I ran PBE+D3(BJ) calculations in CP2K for 13 point defects in crystals that contain oxygen, and the table gives the resulting maximum atomic spin moment and maximum gap near the Fermi level.

```
crystal     crystal structure                                                                defect  max. spin moment of an atom (μB)  max. gap near the Fermi level (eV)
Sb2O5                    Cmcm                                             N-doped, cell of 42 atoms                             0.871                               0.421
In2CdO4                spinel                                          Cd vacancy, cell of 27 atoms                             0.522                               0.697
In2Si2O7                 C2/m                                                               14.3% N                             0.855                               0.875
SbOF                     Pnma                                          Sb vacancy, cell of 23 atoms                             0.494                               1.068
ZnI2O6                     P3                             I vacancy (site 2 of 2), cell of 26 atoms                             0.114                               1.443
CaLi2GeSO3                 Cm                                            Sb-doped, cell of 32 atoms                             0.356                               1.737
MgZn2O3                 P-3m1  Zn vacancy, +3% biaxial strain in the (0001) plane, cell of 23 atoms                             0.308                               1.750
SiGeO4                 C222_1                                          Si vacancy, cell of 23 atoms                             0.995                               2.021
Na2CaOF2               P4/mmm      K-doped, +1% biaxial strain in the (001) plane, cell of 24 atoms                             0.384                               2.234
NaNO3                    R-3c                                                                25% Ge                             0.368                               2.266
K3BiO3                  P2_13                                            Cd-doped, cell of 28 atoms                             0.279                               2.430
SiO2                   rutile                        12.5% N, +1% biaxial strain in the (001) plane                             0.917                               3.198
LiHO                        –                                    H vacancy, sheet, cell of 23 atoms                             0.946                               3.228
```

The maximum atomic spin moment ranged from 0.114 μB for the I vacancy in ZnI2O6 up to 0.995 μB for the Si vacancy in SiGeO4. Across these crystals, knowing the maximum atomic spin moment told little about the maximum gap near the Fermi level.